Calculations with HSE06 in VASP gave the minimum direct gap, electron affinity and ionisation energy shown here. The table contains 20 films with (100) faces. A prior relaxation with PBE provided the structures for these calculations.

```
crystal          crystal structure                    film  minimum direct gap (eV)  electron affinity (eV)  ionisation energy (eV)
Sn2SeS(100)                 Pmn2_1                   4.1 Å                      1.6                     3.9                    5.34
SiGe(100)                     Pnma        19.6 Å, H-capped                      1.1                     3.6                    4.66
GeO2(100)                   rutile                   9.0 Å                      3.7                     6.1                    9.80
CsGaS2(100)                   C2/c                  10.7 Å                      3.5                     2.2                    5.71
SrBiBrO2(100)                 Cmcm                  11.7 Å                      2.7                     4.2                    6.93
SnO2(100)                     Pbcn                   4.8 Å                      2.6                     6.4                    9.03
WO3(100)                    P4/ncc                  13.4 Å                      2.2                     7.6                    9.71
GaIn2Sb3(100)                I-4m2                   6.9 Å                      0.9                     4.2                    4.94
VAlO4(100)                   I-4m2                   7.4 Å                      2.9                     6.4                    9.13
Al2AsP(100)                  P-4m2                   9.9 Å                      1.8                     4.4                    5.94
TiO2(100)                   rutile                  13.9 Å                      3.7                     4.9                    8.60
MgHg2Te2Se(100)              I-4m2                   9.2 Å                      1.6                     4.3                    5.82
Cs2CdCl4(100)               I4/mmm                  10.8 Å                      4.9                     2.4                    6.82
Sc2GeTe3Se(100)               Imm2                   8.7 Å                      1.1                     3.9                    4.96
InCuSe2(100)                Pmn2_1                   6.2 Å                      1.4                     4.2                    5.66
SiGeO4(100)                P-42_1m                   8.7 Å                      4.7                     5.0                    9.73
Al5SbAsP3(100)                   –  8 Å, Sb at the surface                      1.9                     4.0                    5.90
Si2Sn(100)                    C2/m        12.3 Å, H-capped                      1.2                     3.6                    4.81
BiSbSe3(100)                  Pnma                  11.6 Å                      1.6                     4.2                    5.75
GeSnO4(100)                P-42_1m                   4.7 Å                      4.2                     5.5                    9.69
```

The ionisation energy mostly rises with the electron affinity. Crystals with a larger electron affinity usually show a higher ionisation energy. Against the trend, the ionisation energy of GaIn2Sb3(100) is lower than that of Cs2CdCl4(100), at 4.94 eV against 6.82 eV. This holds although the electron affinity of GaIn2Sb3(100) is larger, at 4.2 eV against 2.4 eV. The 8 crystals that contain oxygen have a mean electron affinity of 5.8 eV. The other crystals have a mean of 3.7 eV. Among these crystals, the electron affinity is largest for WO3(100) (7.6 eV). It is smallest for CsGaS2(100) (2.2 eV).